The table lists the density of states near the Fermi level, distance to the site's neighbours and change in volume per atom of 9 point defects in crystals that contain tungsten. All values were calculated with PBEsol in CP2K.

| crystal | crystal structure | defect | DOS within 0.4 eV of the Fermi level (states/eV per atom) | mean distance to neighbours (Å) | change in volume (%) |
|---|---|---|---|---|---|
| VWC2 | Pmm2 | 25% B | 0.786 | 2.1713 | 2.52 |
| AlW3C2 | P6_3/mmc | 16.7% Cr | 0.660 | 1.9142 | -2.76 |
| W2B | I4/mcm | 25% Mn | 0.533 | 2.6984 | -5.43 |
| WMo3 | Immm | 16.7% Ta | 0.512 | 2.7435 | 1.41 |
| W3Mo2 | Fmmm | 16.7% Nb | 0.509 | 2.7489 | 1.05 |
| W | bcc | 12.5% Nb | 0.424 | 2.7446 | 1.39 |
| TaW2MoN4 | Amm2 | 25% C | 0.356 | 2.1882 | 0.59 |
| NbAl6W | P4/mmm | 8.33% Zn | 0.328 | 2.7708 | -0.80 |
| Al5CuW2 | Cmmm | 25% Cr, +1.6% biaxial strain in the (110) plane | 0.277 | 2.8117 | -0.48 |

In this table, knowing the density of states near the Fermi level of a crystal tells us little about its change in volume per atom. The range of the change in volume per atom runs from -5.43 % for W2B with 25% Mn to 2.52 % for VWC2 with 25% B.